Calculated lattice parameter a and density for crystals of space group Pm-3n

I ran LDA calculations in GPAW for 13 crystals of space group Pm-3n, and the table gives the resulting lattice parameter a and density.

```
crystal  a (Å)  density (g/cm³)
PtMo3    4.920             13.5
Nb3Pb    5.257             11.1
V3Pt     4.717             11.0
Mo3Ge    4.870             10.4
GaMo3    4.876             10.2
Mo3Si    4.827              9.3
Nb3In    5.211              9.2
Nb3Ge    5.061              9.0
AlMo3    4.884              9.0
V3Rh     4.682              8.3
V3Pd     4.709              8.2
Cr3Si    4.431              7.0
MgO      5.527              2.4
```

Plotting the density against the lattice parameter a for these crystals gave no clear pattern. PtMo3 and AlMo3 had nearly the same lattice parameter a (4.920 Å and 4.884 Å) but clearly different density: 13.5 g/cm³ against 9.0 g/cm³. Of all the crystals in the table, PtMo3 came out with the highest density, 13.5 g/cm³, while MgO came out with the lowest density, 2.4 g/cm³.